### Table of density and mean nearest-neighbour distance for crystals of space group F-43m

This table covers 13 crystals of space group F-43m. Its columns hold the density and mean nearest-neighbour distance, which we obtain from MACE-MPA-0 calculations in MACE. Unlike the other columns, the mean atomic mass is not a calculated result but follows from the formula.

```
crystal     mean atomic mass (u)  density (g/cm³)  mean nearest-neighbour distance (Å)
Zn4TeO7                     41.8            5.023                                 1.96
GeSnO4                      42.6            2.766                                 1.77
NaLaHfTiO6                  48.4            6.281                                 2.14
NiCuRh4S8                   56.5            5.590                                 2.28
BaSrZnWO6                   57.0            6.970                                 2.16
RbSrLaWO6                   59.2            6.073                                 2.22
BaSrHfSnO6                  61.8            7.159                                 2.25
TaFeSnPbO6                  65.9            8.297                                 2.18
InNi2Cu                     73.9            9.096                                 2.60
GaMo4Se8                    83.5            6.602                                 2.47
Fe2PtSi                     83.7           10.803                                 2.56
TiAlPt4                    142.5           14.076                                 2.76
ZrHfW4                     167.5           14.904                                 2.86
```

Crystals with a higher mean atomic mass mostly have a larger mean nearest-neighbour distance as well. Compare TaFeSnPbO6 and NiCuRh4S8. The mean atomic mass of TaFeSnPbO6 is higher, 65.9 u against 56.5 u, but its mean nearest-neighbour distance is smaller: 2.18 Å against 2.28 Å. ZrHfW4 has the largest mean nearest-neighbour distance in the table, 2.86 Å, and GeSnO4 has the smallest mean nearest-neighbour distance, 1.77 Å.